Volume per atom, formation energy and longitudinal speed of sound of selected crystals of space group Amm2

The volume per atom, formation energy and longitudinal speed of sound of 10 crystals of space group Amm2 were determined by SevenNet-l3i5 calculations in SevenNet and are presented below.

| crystal | volume per atom (Å³) | formation energy (eV/atom) | longitudinal speed of sound (km/s) |
|---|---|---|---|
| Mg14SiPb | 22.73 | 0.0319 | 4.316 |
| HfTiPb2O6 | 13.94 | -2.4330 | 4.389 |
| Hf2Co4SiGe3 | 14.31 | -0.5459 | 4.736 |
| Al3InAs3P | 24.30 | -0.4538 | 5.260 |
| Hf2Co4Si3Ge | 13.66 | -0.7127 | 5.301 |
| CaZn3O4 | 14.27 | -1.7307 | 5.436 |
| KScSn2O6 | 13.74 | -1.9367 | 6.038 |
| Sr2ScTaO6 | 13.72 | -3.1396 | 6.055 |
| MgZnGe4O10 | 11.13 | -1.6879 | 7.041 |
| FeCoB2 | 7.87 | -0.4027 | 7.500 |

Crystals with a higher longitudinal speed of sound tend to have a smaller volume per atom. This tendency is not without exceptions. Although Al3InAs3P has the higher longitudinal speed of sound (5.260 km/s against 4.389 km/s for HfTiPb2O6), its volume per atom of 24.30 Å³ is larger than that of HfTiPb2O6, 13.94 Å³.